**Density of states near the Fermi level, net spin moment per atom and degree of spin polarisation near the Fermi level for a set of crystals that contain platinum**

The values in the table come from revPBE calculations in FLEUR MaX-R8.1 and give the density of states near the Fermi level, net spin moment per atom and degree of spin polarisation near the Fermi level of 8 crystals that contain platinum. A relaxation with PBEsol provides the crystal structures used here. The formula fixes the mean atomic mass, so this column does not depend on the calculations.

<table>
<tr><th>crystal</th><th>structure</th><th>mean atomic mass (u)</th><th>DOS within 0.2 eV of the Fermi level (states/eV per atom)</th><th>net moment per atom (μB)</th><th>degree of spin polarisation (%)</th></tr>
<tr><td>Ni5Pt</td><td>P-3m1</td><td>81</td><td>1.6</td><td>0.57</td><td>77</td></tr>
<tr><td>Co2Ni5Pt</td><td>P4/mmm</td><td>76</td><td>1.4</td><td>0.91</td><td>76</td></tr>
<tr><td>VPt3</td><td>Cu3Au type</td><td>159</td><td>1.1</td><td>0.32</td><td>72</td></tr>
<tr><td>FeNi6Pt</td><td>Pmm2</td><td>75</td><td>1.2</td><td>0.87</td><td>70</td></tr>
<tr><td>Fe5Pt</td><td>P-3m1</td><td>79</td><td>1.0</td><td>2.21</td><td>43</td></tr>
<tr><td>MnCuPt</td><td>P3m1</td><td>105</td><td>0.8</td><td>1.24</td><td>35</td></tr>
<tr><td>MnPt3</td><td>Cu3Au type</td><td>160</td><td>0.8</td><td>1.06</td><td>26</td></tr>
<tr><td>MnCoCuPt</td><td>Pmmm</td><td>93</td><td>1.0</td><td>1.32</td><td>6</td></tr>
</table>

The table shows a general tendency for the net spin moment per atom to decrease as the degree of spin polarisation near the Fermi level increases, although not in every case. Compared with MnPt3, Fe5Pt has a higher degree of spin polarisation near the Fermi level, 43 % against 26 %, but a net spin moment per atom that is larger, 2.21 μB against 1.06 μB. Fe5Pt has the largest net spin moment per atom in the table, 2.21 μB, and VPt3 has the smallest, 0.32 μB.